## Maximum atomic spin moment and gap between filled and empty levels computed for a set of point defects in crystals that contain germanium

The maximum atomic spin moment and gap between filled and empty levels of 7 point defects in crystals that contain germanium were computed at the TPSS level with VASP 6.6.1. The table below collects the results. The geometries had been relaxed with a different method, PBEsol, prior to these calculations.

```
crystal    crystal structure                                      defect  max. spin moment of an atom (μB)  gap between filled and empty levels (eV)
SiGeSn2O8               Cmm2  Sn vacancy (site 1 of 2), cell of 23 atoms                               0.5                                     0.000
Si2GeN4               P2_1/m                   S-doped, cell of 28 atoms                               0.1                                     0.130
Si3GeO8                  P-4                  Ga-doped, cell of 24 atoms                               0.4                                     0.463
Ge3N4                 P6_3/m            N interstitial, cell of 29 atoms                               0.3                                     0.628
SiGeSnN4                  Cc                  Nb-doped, cell of 28 atoms                               0.5                                     0.000
Si3Ge3N8                  C2   N vacancy (site 4 of 4), cell of 27 atoms                               0.2                                     0.026
Co4Si3Ge                  R3                Ge vacancy, cell of 31 atoms                               0.5                                     0.000
```

As a tendency, the gap between filled and empty levels was smaller for crystals with a larger maximum atomic spin moment. Ga-doped Si3GeO8 and the N vacancy in Si3Ge3N8 did not follow this tendency. Ga-doped Si3GeO8 had the larger maximum atomic spin moment of the two (0.4 μB against 0.2 μB), but its gap between filled and empty levels of 0.463 eV was larger than the 0.026 eV of the N vacancy in Si3Ge3N8. A further case was recorded for the N interstitial in Ge3N4 and S-doped Si2GeN4: although the maximum atomic spin moment of the N interstitial in Ge3N4 (0.3 μB) was larger than that of S-doped Si2GeN4 (0.1 μB), the gap between filled and empty levels of the N interstitial in Ge3N4 (0.628 eV) was larger than that of S-doped Si2GeN4 (0.130 eV).